Maximum atomic spin moment and maximum gap near the Fermi level of point defects in crystals that contain oxygen

Here are 17 point defects in crystals that contain oxygen with their maximum atomic spin moment and maximum gap near the Fermi level. The values come from LDA+U calculations run in SIESTA 5.4.2. These runs start from structures that r2SCAN had already relaxed.

```
crystal    crystal structure                                      defect  max. spin moment of an atom (μB)  max. gap near the Fermi level (eV)
ZrHf3O8                I-42m                  Cu-doped, cell of 24 atoms                               0.4                                 3.5
ScInCu2O4              P-3m1                   N-doped, cell of 32 atoms                               0.3                                 0.6
SrCu2O2             I4_1/amd                                       25% N                               0.4                                 1.4
YNbO4                   P2/c                  Zr-doped, cell of 24 atoms                               0.5                                 3.2
Zr2HfTiO8              I-42m                  Nb-doped, cell of 60 atoms                               0.7                                 3.0
NiP2O6                  C2/c  Ni vacancy (site 2 of 2), cell of 35 atoms                               1.9                                 2.5
HfTiPb2O6               I4mm                                    12.5% Bi                               0.4                                 2.1
TiNiO3                   R-3                  Al-doped, cell of 40 atoms                               1.7                                 2.4
BaTiO3                  P4mm                                      25% Mg                               0.2                                 2.6
CoCO3                   R-3c                  Cd-doped, cell of 40 atoms                               2.7                                 1.7
MnRh2O4               spinel         Rh-on-Mn antisite, cell of 28 atoms                               4.5                                 0.2
PbTiO3                  P4mm                                    16.7% In                               0.5                                 1.1
MgWO4                   P2/c                  Cu-doped, cell of 24 atoms                               0.7                                 1.3
BaCu2O2             I4_1/amd                  Cs-doped, cell of 30 atoms                               0.1                                 1.7
YCuO2                   R-3m                  Co-doped, cell of 28 atoms                               2.0                                 2.1
Mg3ZnO4                 C2/m                  Cu-doped, cell of 32 atoms                               0.7                                 1.8
TiZnO3                   R3c                  Bi-doped, cell of 40 atoms                               0.2                                 1.8
```

- Maximum atomic spin moment and maximum gap near the Fermi level show no clear connection in this set of crystals.
- Mean maximum gap near the Fermi level: 2.9 eV for the 3 crystals that contain hafnium, 1.7 eV for all others.
- The largest maximum gap near the Fermi level belongs to Cu-doped ZrHf3O8 (3.5 eV), the smallest to the Rh-on-Mn antisite in MnRh2O4 (0.2 eV).